Calculated formation energy and volume per atom for crystals of space group P4_2/mnm

Using GPAW with LDA, we computed the formation energy and volume per atom of 8 crystals of space group P4_2/mnm. The results are listed in the table.

| crystal | formation energy (eV/atom) | volume per atom (Å³) |
|---|---|---|
| GaSb | -0.055 | 29.2 |
| AlP | -0.536 | 21.0 |
| BeO | -3.024 | 7.0 |
| Ga3Ru | -0.393 | 16.9 |
| AlAs | -0.396 | 23.5 |
| GaN | -0.649 | 12.1 |
| MoO2 | -2.324 | 10.5 |
| VO2 | -2.698 | 9.3 |

At the top end, the volume per atom of GaSb was 29.2 Å³. At the bottom end was BeO, with a volume per atom of 7.0 Å³. I found that a larger volume per atom usually went together with a higher formation energy. The trend was broken by AlP and Ga3Ru: although the volume per atom of AlP (21.0 Å³) was larger than that of Ga3Ru (16.9 Å³), its formation energy (-0.536 eV/atom) was lower than that of Ga3Ru (-0.393 eV/atom). Splitting the table into the 3 crystals that contain oxygen and the rest gave a mean volume per atom of 8.9 Å³ for the first group and 20.5 Å³ for the second.